**Data brief: density, minimum optical phonon frequency and density of states near the Fermi level of crystals that contain zinc**

Below are 14 crystals that contain zinc with their density, minimum optical phonon frequency and density of states near the Fermi level. All values were calculated with PBEsol using SIESTA.

\begin{tabular}{lrrr}
\hline
crystal & density (g/cm³) & min. optical phonon at Γ (cm⁻¹) & DOS within 0.2 eV of the Fermi level (states/eV per atom) \\
\hline
ZnCdO2 (P4/mmm) & 7.56 & 20 & 0.118 \\
NaZn2Al2 (I4/mmm) & 3.68 & 102 & 0.347 \\
ZnAl2 (CdI2 type) & 4.31 & 94 & 0.343 \\
Zn4Ni (I4/mmm) & 6.83 & 43 & 0.392 \\
SrZn2Si2 (Imm2) & 4.87 & 55 & 0.235 \\
Zn2PbBi (Pm) & 9.82 & 53 & 0.379 \\
Li2Zn4PdPt (R-3m) & 9.03 & 80 & 0.293 \\
ZnCd (Fd-3m) & 8.42 & 116 & 0.332 \\
SrZnAu5 (I-4m2) & 14.03 & 34 & 0.383 \\
Zn2NiAu (Heusler) & 11.91 & 135 & 0.409 \\
ZnCuF4 (Cmmm) & 4.94 & 58 & 0.450 \\
ZnCoSeO (P3m1) & 5.74 & 40 & 0.697 \\
RbZn2Al2 (I4/mmm) & 3.98 & 70 & 0.528 \\
Zn4TeSe3 (Pm-3m) & 6.49 & 55 & 0.365 \\
\hline
\end{tabular}

Values of density of states near the Fermi level range from 0.118 states/eV per atom for ZnCdO2 to 0.697 states/eV per atom for ZnCoSeO. Sorting by density of states near the Fermi level does not bring the density into any clear order. Zn2PbBi and SrZnAu5 have nearly the same density of states near the Fermi level (0.379 states/eV per atom and 0.383 states/eV per atom) but clearly different density: 9.82 g/cm³ against 14.03 g/cm³.